Table of density and volume per atom for crystals that contain nitrogen

Here we look at 11 crystals that contain nitrogen. Their density and volume per atom were calculated with PBE in VASP 6.6.1 and are given in the table. We list the mean atomic mass for reference. It is worked out from the formula, not from the calculations.

| crystal | structure | density (g/cm³) | volume per atom (Å³) | mean atomic mass (u) |
|---|---|---|---|---|
| Ta2NbN3 | Immm | 12.7 | 10.81 | 82.80 |
| Al3InN4 | Pmn2_1 | 4.4 | 11.78 | 31.47 |
| WSi3N | Pm-3m | 7.6 | 12.34 | 56.42 |
| Ta2N | Pnnm | 15.5 | 13.46 | 125.30 |
| Nb2N | P-3m1 | 8.0 | 13.77 | 66.61 |
| Y3AlN4 | P1 | 5.2 | 13.84 | 43.72 |
| W4N | P-4m2 | 17.4 | 14.28 | 149.87 |
| MgSi3N | P6/mmm | 2.4 | 16.74 | 24.51 |
| ZrSi3N3 | P4mm | 2.9 | 17.98 | 31.07 |
| Mg3Sn3N | P3m1 | 4.9 | 21.24 | 63.29 |
| Cs3N | ReO3 type | 2.9 | 59.54 | 103.18 |

- As a rule of thumb for this table, the density is higher in crystals whose mean atomic mass is higher.
- Not every pair fits. Cs3N has a mean atomic mass of 103.18 u and WSi3N one of 56.42 u, so the mean atomic mass of Cs3N is higher, but the density of Cs3N is lower: 2.9 g/cm³, compared with 7.6 g/cm³ for WSi3N.
- The lower density of Cs3N compared with WSi3N comes from the space its atoms occupy. Its volume per atom is 59.54 Å³, against 12.34 Å³ for WSi3N, and since density is the mean atomic mass over the volume per atom, this outweighs the heavier atoms of Cs3N.
- Averaged over the 3 crystals that contain silicon, the density is 4.3 g/cm³. For the rest it is 8.9 g/cm³.